## A look at volume per atom, formation energy and density across crystals that contain platinum

This table lists volume per atom, formation energy and density for 8 crystals that contain platinum, all calculated with PBEsol in VASP.

| crystal | structure | volume per atom (Å³) | formation energy (eV/atom) | density (g/cm³) |
|---|---|---|---|---|
| PtSb | P6_3/mmc | 24.3 | -0.15 | 10.84 |
| Pt4SiGe | Pmc2_1 | 14.9 | -0.51 | 16.32 |
| PtIr | Cmmm | 14.8 | 0.23 | 21.68 |
| NbAlPtRu | P4mm | 14.7 | -0.66 | 11.77 |
| Ti2Al6CuPt3 | Cmmm | 14.5 | -0.69 | 8.66 |
| FePt6Si | P4/mmm | 14.3 | -0.28 | 18.15 |
| Sr3Pt2O7 | C2/m | 13.4 | -1.75 | 7.89 |
| Ni2Pt2Si3Ge | I4mm | 13.3 | -0.50 | 10.38 |

The range of formation energy runs from -1.75 eV/atom for Sr3Pt2O7 up to 0.23 eV/atom for PtIr. Roughly speaking, crystals with a higher formation energy tend to have a higher density too. One exception is PtSb against Pt4SiGe: PtSb has the higher formation energy (-0.15 eV/atom versus -0.51 eV/atom), but its density is lower, 10.84 g/cm³ versus 16.32 g/cm³.